# A table of distance to the site's neighbours and change in volume per atom for point defects in crystals that contain molybdenum

Below are the distance to the site's neighbours and change in volume per atom of 7 point defects in crystals that contain molybdenum, obtained from PBEsol calculations in the unnamed plane-wave code.

```
crystal    crystal structure                      defect  mean distance to neighbours (Å)  change in volume (%)
MoSi2                 P6_222  In-doped, cell of 27 atoms                             2.70                   2.5
Al5Mo                   R-3c  As-doped, cell of 48 atoms                             2.80                   0.3
Mo                       bcc  Cd-doped, cell of 32 atoms                             2.79                   0.6
MoSi3C4                 P3m1  Sb-doped, cell of 32 atoms                             2.06                   2.5
Mo3P2C                   R32   B-doped, cell of 24 atoms                             2.36                   0.6
Nb2Co7Mo4                R3m                      25% Fe                             2.55                  -2.3
CaMoO4                I4_1/a  Ta-doped, cell of 48 atoms                             1.87                  -0.1
```

The distance to the site's neighbours and the change in volume per atom show no clear relation in this table.